This table collects calculated shortest interatomic distance and density for 12 crystals of two elements, obtained with r2SCAN in the unnamed plane-wave code.

```
crystal,structure,shortest distance (Å),density (g/cm³)
Cu3Au,Cu3Au type,2.641,12.36
Rh2Ge,Pnma,2.469,11.08
WGe2,Fm-3m,2.632,9.74
ZrN,rock salt,2.293,7.25
La3In,Cu3Au type,3.588,6.75
AgBr,rock salt,2.892,6.44
YSe,rock salt,2.880,5.83
PbTe,zinc blende,3.154,5.75
ZnO,wurtzite,1.970,5.72
CoSi2,Fm-3m,2.301,5.09
RbCl,rock salt,3.307,2.78
Li3N,P6/mmm,1.928,1.33
```

The shortest interatomic distance does not follow the density in any clear way for these crystals.